For 8 point defects in crystals that contain zinc, the outward shift of the neighbours, maximum shift of a host atom and gap between filled and empty levels are given in the following table. The values were obtained from calculations with PBE in the unnamed code.

| crystal | crystal structure | defect | mean outward shift of neighbours (Å) | max. shift of a host atom (Å) | gap between filled and empty levels (eV) |
|---|---|---|---|---|---|
| Zn2SeS | P3m1 | S vacancy (site 1 of 2), cell of 31 atoms | -0.07 | 0.8 | 1.543 |
| MgZn3Hg2S6 | Cm | S vacancy (site 5 of 6), cell of 23 atoms | -0.13 | 0.7 | 1.238 |
| ZnCd3O4 | P-43m | O vacancy, cell of 31 atoms | -0.10 | 0.4 | 1.051 |
| HfZnFe2O6 | R3 | Zn vacancy, cell of 39 atoms | 0.13 | 0.3 | 0.260 |
| RbZn4As3 | P4/mmm | Zn vacancy, cell of 31 atoms | -0.03 | 0.2 | 0.000 |
| ZnF2 | P4_2/mnm | Zn vacancy, cell of 23 atoms | 0.18 | 0.2 | 0.000 |
| ZnSiP2 | I-42d | Zn-on-P antisite, cell of 32 atoms | 0.13 | 0.2 | 0.000 |
| Zn2CdSe3 | P3m1 | Cd-on-Zn antisite (site 4 of 4), cell of 48 atoms | 0.14 | 0.1 | 0.725 |

When the crystals are compared in pairs, the one with the larger maximum shift of a host atom usually has the smaller outward shift of the neighbours. An exception to this tendency is formed by the Zn vacancy in HfZnFe2O6 and the Zn vacancy in RbZn4As3. The maximum shift of a host atom of the Zn vacancy in HfZnFe2O6 is larger (0.3 Å against 0.2 Å), yet its outward shift of the neighbours (0.13 Å) is larger than that of the Zn vacancy in RbZn4As3 (-0.03 Å). The smallest maximum shift of a host atom in this set, 0.1 Å, belongs to the Cd-on-Zn antisite in Zn2CdSe3, and the largest maximum shift of a host atom, 0.8 Å, belongs to the S vacancy in Zn2SeS.